## Computed band gap, volume per atom and refractive index of crystals that contain gallium

For 8 crystals that contain gallium, the band gap, volume per atom and refractive index given below were computed with the unnamed code at the PBEsol level.

\begin{tabular}{lrrrr}
\hline
crystal & structure & band gap (eV) & volume per atom (Å³) & long-wavelength refractive index \\
\hline
Ba2Al3GaO8 & P3 & 3.74 & 15.0 & 1.8 \\
GaHO2 & Pmn2\_1 & 3.38 & 7.8 & 2.0 \\
Sc2AlGaO6 & P-6m2 & 3.19 & 10.6 & 2.1 \\
Ga2C3N6 & R-3c & 1.83 & 11.5 & 2.1 \\
Sc3Al3GaB5N12 & P31m & 2.12 & 9.4 & 2.5 \\
Ga2TeSe2 & I4\_1md & 1.59 & 28.2 & 2.7 \\
Al2GaInS6 & R3 & 1.63 & 18.4 & 2.9 \\
Sc3GaN4 & R-3m & 0.44 & 10.7 & 3.2 \\
\hline
\end{tabular}

In general, the refractive index is lower where the band gap is larger, although the relation is not strict. This tendency is not without exceptions. Although Sc3Al3GaB5N12 has the larger band gap (2.12 eV against 1.83 eV for Ga2C3N6), its refractive index of 2.5 is higher than that of Ga2C3N6, 2.1. Of all entries, Ba2Al3GaO8 shows the largest band gap, 3.74 eV, whereas the band gap of Sc3GaN4, 0.44 eV, is the smallest. The mean band gap is 3.44 eV for the 3 crystals that contain oxygen and 1.52 eV for all others. Calculations of this sort leave open whether all the crystals can be produced, as some of them have not been realised beyond theory.